# Table of Poisson's ratio, Young's modulus, longitudinal speed of sound and volume per atom for crystals that contain titanium

For 10 crystals that contain titanium, the Poisson's ratio, Young's modulus, longitudinal speed of sound and volume per atom were calculated with PET-OMat-S using UPET 0.3.1, and the results are given in the following table.

```
crystal          structure  Poisson's ratio  Young's modulus (GPa)  longitudinal speed of sound (km/s)  volume per atom (Å³)
HfTi2N3              P-3m1           0.2558                 369.75                                7.29                  10.4
NaLiTi2O4             C2/m           0.2426                 172.68                                7.25                  10.1
HfTi2TaO8             Pmmm           0.3035                 246.81                                6.95                  11.6
Ba2TiMoO6            Fm-3m           0.2543                 223.75                                6.57                  13.6
TiCo3           Cu3Au type           0.3051                 206.98                                5.88                  11.4
TiVIrMo              F-43m           0.2972                 272.39                                5.76                  14.6
TiPdGe        half-Heusler           0.3195                 146.15                                5.41                  17.6
Ti2Pt2SiGe             R3m           0.3250                 166.27                                5.11                  17.5
BaLiTiH6             F-43m           0.2741                  41.52                                4.47                  14.0
TiZnCu2Se2S2          Ama2           0.3739                  47.33                                4.31                  20.8
```

The highest Poisson's ratio in the table was that of TiZnCu2Se2S2 (0.3739), and the lowest was that of NaLiTi2O4 (0.2426). The Poisson's ratio and the volume per atom generally rose together: a higher Poisson's ratio mostly went with a larger volume per atom. Compared with BaLiTiH6, TiCo3 had a higher Poisson's ratio, 0.3051 against 0.2741, and yet a smaller volume per atom, 11.4 Å³ against 14.0 Å³, contrary to the tendency.